I ran PBE calculations in VASP 6.6.1 for 10 films that contain tin and collected their surface energy and density of states near the Fermi level in the table below.

```json
[
  {"crystal": "NiRuSiSn(100)", "crystal structure": "Pmn2_1", "film": "5.5 Å", "surface energy (J/m²)": 1.62, "DOS within 0.2 eV of the Fermi level (states/eV per atom)": 0.6},
  {"crystal": "CuAuSn4Bi4(100)", "crystal structure": "C2", "film": "9.9 Å", "surface energy (J/m²)": 0.32, "DOS within 0.2 eV of the Fermi level (states/eV per atom)": 0.4},
  {"crystal": "ZrSn2(010)", "crystal structure": "Fddd", "film": "4.8 Å", "surface energy (J/m²)": 1.11, "DOS within 0.2 eV of the Fermi level (states/eV per atom)": 0.8},
  {"crystal": "SnGeSiC(11-20)", "crystal structure": "R3m", "film": "5.7 Å", "surface energy (J/m²)": 1.07, "DOS within 0.2 eV of the Fermi level (states/eV per atom)": 0.5},
  {"crystal": "Nb2VSn(010)", "crystal structure": "Ama2", "film": "7.3 Å", "surface energy (J/m²)": 2.00, "DOS within 0.2 eV of the Fermi level (states/eV per atom)": 1.1},
  {"crystal": "YAuSn(10-10)", "crystal structure": "P6_3mc", "film": "4.1 Å", "surface energy (J/m²)": 1.11, "DOS within 0.2 eV of the Fermi level (states/eV per atom)": 1.0},
  {"crystal": "AuSn(10-10)", "crystal structure": "NiAs type", "film": "3.8 Å", "surface energy (J/m²)": 0.43, "DOS within 0.2 eV of the Fermi level (states/eV per atom)": 0.7},
  {"crystal": "LaNi2SiSn(100)", "crystal structure": "I4mm", "film": "6.4 Å", "surface energy (J/m²)": 1.22, "DOS within 0.2 eV of the Fermi level (states/eV per atom)": 0.8},
  {"crystal": "SnBi(100)", "crystal structure": "I-4m2", "film": "12.4 Å", "surface energy (J/m²)": 0.21, "DOS within 0.2 eV of the Fermi level (states/eV per atom)": 0.5},
  {"crystal": "Cd2Ni3Sn2(001)", "crystal structure": "C2/m", "film": "14.7 Å", "surface energy (J/m²)": 0.79, "DOS within 0.2 eV of the Fermi level (states/eV per atom)": 0.7}
]
```

Sorting by density of states near the Fermi level roughly sorts by surface energy too, since higher densities of states near the Fermi level tend to come with higher surface energies. One pair that does not fit is ZrSn2(010) (density of states near the Fermi level 0.8 states/eV per atom, surface energy 1.11 J/m²) and NiRuSiSn(100) (density of states near the Fermi level 0.6 states/eV per atom, surface energy 1.62 J/m²). The density of states near the Fermi level of ZrSn2(010) is higher, and still its surface energy is lower. AuSn(10-10) and SnGeSiC(11-20) also go against the trend: AuSn(10-10) has the higher density of states near the Fermi level (0.7 states/eV per atom against 0.5 states/eV per atom), yet its surface energy is lower, 0.43 J/m² against 1.07 J/m² for SnGeSiC(11-20).